Young's modulus, density and lattice parameter a for crystals with the cubic Laves structure: calculated values

Listed below are 6 crystals with the cubic Laves structure with their Young's modulus, density and lattice parameter a. All values were calculated with CHGNet 0.3.0 in the chgnet package.

| crystal | Young's modulus (GPa) | density (g/cm³) | a (Å) |
|---|---|---|---|
| HfCo2 | 94.5 | 12.2 | 6.8669 |
| LaAl2 | 33.4 | 4.7 | 8.1411 |
| ScAl2 | 34.6 | 3.0 | 7.5738 |
| HfCd2 | 81.8 | 10.6 | 7.9730 |
| HfZn2 | 53.4 | 10.3 | 7.3581 |
| DyAl2 | 33.4 | 5.9 | 7.8660 |

- A tendency can be seen for the density to be higher where the Young's modulus is higher.
- Against this tendency, ScAl2 has a higher Young's modulus than DyAl2 (34.6 GPa against 33.4 GPa) and still a lower density (3.0 g/cm³ against 5.9 g/cm³).
- For the 3 crystals that contain aluminium, the mean Young's modulus is 33.8 GPa. For the remaining ones, it is 76.6 GPa.